### Results for films with (001) faces: density of states near the Fermi level, mean nearest-neighbour distance and work function

The table below lists the density of states near the Fermi level, mean nearest-neighbour distance and work function of 9 films with (001) faces, which I calculated with PBEsol in GPAW.

```
crystal         crystal structure                     film  DOS within 0.2 eV of the Fermi level (states/eV per atom)  mean nearest-neighbour distance (Å)  work function (eV)
Ir(001)                       fcc                    3.8 Å                                                       1.81                                2.577               5.829
Ta2V(001)                    Fmmm                   13.3 Å                                                       1.33                                2.622               4.878
FeCo(001)                    P2/c                    8.0 Å                                                       0.98                                2.335               4.494
Zn2C(001)                P4_2/mnm                    4.9 Å                                                       0.62                                1.919               4.534
Ta3Si4Ge2(001)                  –  13 Å, Si at the surface                                                       0.61                                2.564               4.272
Al(001)                       fcc                    6.0 Å                                                       0.45                                2.842               4.481
MoGe2(001)                   Pnma                   12.8 Å                                                       0.37                                2.572               4.020
TaC(001)                rock salt                   11.1 Å                                                       0.33                                2.173               3.726
Al2Cu(001)                   Immm                    8.3 Å                                                       0.27                                2.660               4.176
```

A plot of work function against mean nearest-neighbour distance for these crystals would show no clear trend.